Calculated maximum gap near the Fermi level and maximum shift of a host atom of point defects in crystals that contain oxygen

Calculations with PBE in VASP 6.6.1 give the maximum gap near the Fermi level and maximum shift of a host atom of 16 point defects in crystals that contain oxygen, collected in the table.

```
crystal     crystal structure                                               defect  max. gap near the Fermi level (eV)  max. shift of a host atom (Å)
ZnCdW2O8                   P2                    Li interstitial, cell of 25 atoms                                 2.9                          0.132
NaCoO2                   R-3m                         Co vacancy, cell of 27 atoms                                 0.4                          0.234
ZrHf3O8                    P1           Hf vacancy (site 1 of 3), cell of 23 atoms                                 3.7                          0.864
Mg2Zn3CdO6               P3m1                    Mg interstitial, cell of 37 atoms                                 0.4                          2.389
SnO2                 I4_1/amd                         Sn vacancy, cell of 29 atoms                                 1.1                          0.598
CuScO2               P6_3/mmc                          O vacancy, cell of 31 atoms                                 1.6                          0.364
TiGa2O5                  C2/c                         Ga vacancy, cell of 31 atoms                                 1.9                          0.367
GaIn3O6                    R3           In vacancy (site 1 of 3), cell of 39 atoms                                 1.2                          0.213
SiSn3O8                  C2/m           O vacancy (next to 1 Si), cell of 35 atoms                                 1.5                          0.392
AlInCu2O4               P-3m1                         Cu vacancy, cell of 31 atoms                                 1.1                          0.092
SiGeO4                    I-4                  Ge-on-Si antisite, cell of 30 atoms                                 4.3                          0.147
Ta2O5                    C2/m                         Ta vacancy, cell of 27 atoms                                 1.8                          0.794
AlGaIn2O6               P-6m2                  Al-on-In antisite, cell of 30 atoms                                 1.5                          0.197
HfO2                 P4_2/nmc                         Hf vacancy, cell of 23 atoms                                 3.5                          0.195
HfTi2GeO8                P2/m  O vacancy (next to 1 Hf and 2 Ti), cell of 23 atoms                                 1.8                          0.349
Ba2ScTaO6                Pmm2                     H interstitial, cell of 31 atoms                                 1.7                          0.284
```

The data give no clear link between the maximum shift of a host atom and the maximum gap near the Fermi level.